## Crystals that contain magnesium: computed band gap, elastic constant C33 and elastic constant C12

This table holds 9 crystals that contain magnesium. Its columns give the band gap, elastic constant C33 and elastic constant C12. All values came from LDA calculations in SIESTA 5.4.2.

| crystal | structure | band gap (eV) | C33 (GPa) | C12 (GPa) |
|---|---|---|---|---|
| MgCl2 | CdI2 type | 5.43 | 31.7 | 20.1 |
| Mg2BrCl3 | P3m1 | 4.60 | 31.4 | 20.2 |
| MgScSe2I | I-4m2 | 1.69 | 99.8 | 35.4 |
| MgPbSeS | P3m1 | 0.89 | 66.0 | 33.6 |
| Mg2ZnAsP | P3m1 | 0.66 | 117.8 | 54.0 |
| MgGeN2 | P3m1 | 0.20 | 283.8 | 97.2 |
| Ca2MgAsN | P4/mmm | 0.00 | 174.4 | 18.6 |
| Mg2PbP2 | P-4m2 | 0.00 | 130.0 | 50.2 |
| Mg2CdBi2 | P-3m1 | 0.00 | 67.2 | 48.8 |

The elastic constant C33 was highest for MgGeN2 (283.8 GPa) and lowest for Mg2BrCl3 (31.4 GPa). A larger band gap generally went with a lower elastic constant C33. This was a tendency, not a strict rule. Compare Mg2ZnAsP with Mg2CdBi2. The band gap of Mg2ZnAsP was 0.66 eV, that of Mg2CdBi2 was 0.00 eV. The elastic constant C33 came to 117.8 GPa and 67.2 GPa. So the elastic constant C33 of Mg2ZnAsP was higher, against the tendency. Likewise, MgGeN2 did not follow the pattern when set against Mg2PbP2. Its band gap was larger: 0.20 eV compared with 0.00 eV. Its elastic constant C33 was nevertheless higher: 283.8 GPa compared with 130.0 GPa.